**Elastic constant C11, lattice parameter a and elastic constant C12 of crystals of space group P6_3/mmc that contain carbon**

This page collects calculated values of elastic constant C11, lattice parameter a and elastic constant C12 for 12 crystals of space group P6_3/mmc that contain carbon. All calculations were carried out in SevenNet 0.13.0 with SevenNet-0.

| crystal | C11 (GPa) | a (Å) | C12 (GPa) |
|---|---|---|---|
| Ti2Mo2SiC3 | 263 | 3.12 | 192.8 |
| TaW3C2 | 238 | 2.96 | 204.2 |
| ZrW3C2 | 235 | 3.01 | 164.8 |
| Zr2TaC | 231 | 3.22 | 127.8 |
| TiW3C2 | 210 | 2.98 | 171.3 |
| Zr2SeC | 210 | 3.49 | 73.7 |
| Hf2GaC | 195 | 3.29 | 77.9 |
| Zr2TeC | 190 | 3.57 | 74.9 |
| Zr2InC | 172 | 3.36 | 88.2 |
| Zr2GaC | 172 | 3.34 | 81.1 |
| Zr2AlC | 170 | 3.33 | 80.7 |
| Zr2TlC | 163 | 3.39 | 71.3 |

- A higher elastic constant C12 usually goes with a smaller lattice parameter a in this table.
- A case that does not fit is the comparison of Zr2InC (elastic constant C12 88.2 GPa, lattice parameter a 3.36 Å) with Hf2GaC (elastic constant C12 77.9 GPa, lattice parameter a 3.29 Å), where the higher elastic constant C12 is accompanied by a larger lattice parameter a.
- In the sequence Zr2AlC 3.33 Å, Zr2GaC 3.34 Å, Zr2InC 3.36 Å, Zr2TlC 3.39 Å, where a single element descends its group, each step increases the lattice parameter a.
- The 3 crystals that contain tungsten have a mean lattice parameter a of 2.98 Å, compared with 3.35 Å for the others.